Films with (110) faces: ionisation energy and band gap

For 6 films with (110) faces, the ionisation energy and band gap were computed at the PBE+D3(BJ) level with VASP. The table gives the results. All crystals entered the calculations in structures previously relaxed with r2SCAN.

| crystal | crystal structure | film | ionisation energy (eV) | band gap (eV) |
|---|---|---|---|---|
| Li2SiO3(110) | Cmc2_1 | 4.6 Å | 6.5 | 4.0 |
| H4BrN(110) | P-43m | 14.0 Å | 5.5 | 3.7 |
| Sr2SeS(110) | P4/mmm | 15.5 Å | 4.5 | 2.4 |
| NaLiSiH6(110) | F-43m | 7.5 Å | 4.6 | 1.7 |
| CuPN2(110) | I-42d | 4.6 Å | 5.5 | 1.4 |
| AlP(110) | zinc blende | 17.4 Å | 5.7 | 1.2 |

We find no clear link between the ionisation energy and the band gap for this set of crystals. Li2SiO3(110) reaches the highest ionisation energy in the table (6.5 eV), while Sr2SeS(110) has the lowest (4.5 eV).